# Values of volume per atom and density obtained for crystals that contain boron

Using VASP 6.6.1 with PBE, the volume per atom and density were computed for 8 crystals that contain boron. The table below summarises the results. The mean atomic mass given in the table was not a result of the calculations but followed from the chemical formula.

```
crystal   structure  mean atomic mass (u)  volume per atom (Å³)  density (g/cm³)
Ag3B          P-6m2                    84                  15.3              9.1
TbHgB4         Pmmm                    67                  11.9              9.4
BBr3         P4/mbm                    63                  24.9              4.2
BSe3     Cu3Au type                    62                  18.5              5.6
B3As5        P4/mmm                    51                  15.2              5.6
Al3WB2           Cm                    48                  12.1              6.5
Al2B4Bi      P4/mmm                    44                  13.3              5.5
Ca3B         I4/mmm                    33                  25.5              2.1
```

- The table showed a tendency for the volume per atom to be smaller in crystals where the density was higher.
- One exception was Ag3B, whose density of 9.1 g/cm³ was higher than the 5.5 g/cm³ of Al2B4Bi, while its volume per atom, 15.3 Å³, was larger than that of Al2B4Bi, 13.3 Å³.
- The higher density of Ag3B compared with Al2B4Bi came from mass, not packing. Its atoms were heavier on average (84 u against 44 u), while its volume per atom was in fact the larger.